### Computed maximum shift of a host atom and outward shift of the neighbours of point defects in crystals that contain sulfur

The following table collects the calculated maximum shift of a host atom and outward shift of the neighbours of 11 point defects in crystals that contain sulfur. The calculations were carried out in the unnamed code at the PBE+D3(BJ) level.

```
crystal	crystal structure	defect	max. shift of a host atom (Å)	mean outward shift of neighbours (Å)
TiSnS4	P-3m1	Sn vacancy, cell of 23 atoms	1.8	-0.28
TiSn2Se3S3	P3m1	Se vacancy (site 1 of 3), cell of 35 atoms	0.7	-0.03
Sb2Te2S	R3m	S-on-Sb antisite (3-fold site), cell of 35 atoms	0.3	0.18
Ti2SeS3	P3m1	S vacancy (site 1 of 3), cell of 23 atoms	0.2	0.16
WMoS4	P-3m1	S-on-W antisite, cell of 48 atoms	0.1	0.02
TiReMo2S8	Pmm2	S-on-Mo antisite (site 2 of 2), cell of 24 atoms	0.1	0.07
Zr2SeS3	P3m1	S vacancy (site 3 of 3), cell of 53 atoms	0.3	0.28
SiGe2SnSe4S4	Pm	S vacancy (next to 2 Ge and 1 Sn), cell of 23 atoms	0.8	0.13
Hf2TeSe2S	Pm	Se-on-S antisite, cell of 24 atoms	0.0	0.02
Hf3TiSe4S4	P3m1	Se vacancy (site 1 of 4), cell of 47 atoms	0.0	0.05
Bi2SO5	Aem2	Bi vacancy (5-fold site), cell of 31 atoms	0.6	0.11
```

Of the crystals listed, 3 contain tin. Their mean maximum shift of a host atom is 1.1 Å, while that of the others is 0.2 Å. A relation between the maximum shift of a host atom and the outward shift of the neighbours is not apparent from these data.